Screening of films with (001) faces that contain tin by work function, mean nearest-neighbour distance and surface energy

The table below lists the work function, mean nearest-neighbour distance and surface energy of 14 films with (001) faces that contain tin, all calculated with PBE in Quantum ESPRESSO 7.5.

```
crystal         crystal structure    film  work function (eV)  mean nearest-neighbour distance (Å)  surface energy (J/m²)
Ca2Sn(001)                   Pnma   4.8 Å                2.43                               3.1169                    0.8
Sn(001)                  I4_1/amd  11.3 Å                4.06                               3.0141                    0.4
In2AuSn2(001)                C2/m  19.1 Å                3.96                               2.9774                    0.3
InSn2(001)                   P2_1   9.0 Å                3.86                               2.9745                    0.4
AuSn4(001)                   Ccce  13.1 Å                4.23                               2.8362                    0.4
Ti3Sn(001)                   Cmcm   9.5 Å                4.25                               2.7889                    1.6
CuAgSn(001)                I4/mmm  12.8 Å                4.29                               2.7424                    0.4
CuAuSn(001)                I4/mmm   6.5 Å                4.39                               2.7424                    0.6
PtSn4(001)                   Ccce   9.8 Å                4.34                               2.7279                    0.6
PdSn4(001)                   Ccce   9.8 Å                4.27                               2.7256                    0.6
CuAuSn2(001)                 Pnnm   8.7 Å                4.41                               2.7074                    0.7
Ni2CuSn(001)                 Cmcm   6.5 Å                4.58                               2.5707                    1.2
Ni3Au2Sn2(001)               C2/m   5.0 Å                4.34                               2.5632                    0.8
ZrSnO4(001)              I4_1/amd   5.2 Å                6.15                               2.0405                    1.8
```

Among these crystals, ZrSnO4(001) has the largest work function, at 6.15 eV, while Ca2Sn(001) has the smallest work function, at 2.43 eV. As a rule, though not without exceptions, a crystal with a larger mean nearest-neighbour distance in this table has a smaller work function. Not every crystal fits, though. CuAuSn(001) has a mean nearest-neighbour distance of 2.7424 Å against 2.7256 Å for PdSn4(001), but its work function, at 4.39 eV, is larger than the 4.27 eV of PdSn4(001). Sn(001) and InSn2(001) break the pattern as well: Sn(001) has the larger mean nearest-neighbour distance (3.0141 Å against 2.9745 Å), yet its work function is larger than that of InSn2(001) (4.06 eV against 3.86 eV).